**Work function, mean nearest-neighbour distance and surface energy across films that contain titanium**

The numbers below are calculated, not measured. They give work function, mean nearest-neighbour distance and surface energy for 9 films that contain titanium, from PBE runs in VASP 6.6.1.

\begin{tabular}{lrrrrr}
\hline
crystal & crystal structure & film & work function (eV) & mean nearest-neighbour distance (Å) & surface energy (J/m²) \\
\hline
Ti3VCN(100) & Imm2 & 8.1 Å & 3.5 & 2.01 & 2.00 \\
Ti5C2N3(010) & Immm & 8.5 Å & 3.3 & 2.06 & 1.31 \\
TiRuSi(001) & Pnma & 10.9 Å & 3.6 & 2.45 & 2.41 \\
TiSi2(110) & Cmcm & 10.3 Å & 3.4 & 2.48 & 1.85 \\
TiPtSi(001) & Pnma & 14.8 Å & 4.2 & 2.49 & 2.25 \\
TiPtGe2(010) & Pmc2\_1 & 6.5 Å & 4.8 & 2.53 & 1.23 \\
TiGaSb(100) & Fdd2 & 4.0 Å & 4.4 & 2.63 & 0.97 \\
TiAl2(010) & Cmmm & 12.2 Å & 4.2 & 2.73 & 1.56 \\
Ti3Al2Ga(001) & P2/m & 20.8 Å & 4.4 & 2.79 & 1.72 \\
\hline
\end{tabular}

There is a rough trend. A larger work function mostly comes with a larger mean nearest-neighbour distance. TiPtGe2(010) and TiAl2(010) go against this. TiPtGe2(010) has the larger work function of the two (4.8 eV against 4.2 eV), but its mean nearest-neighbour distance is smaller: 2.53 Å against 2.73 Å. The work function ranges from 3.3 eV for Ti5C2N3(010) to 4.8 eV for TiPtGe2(010).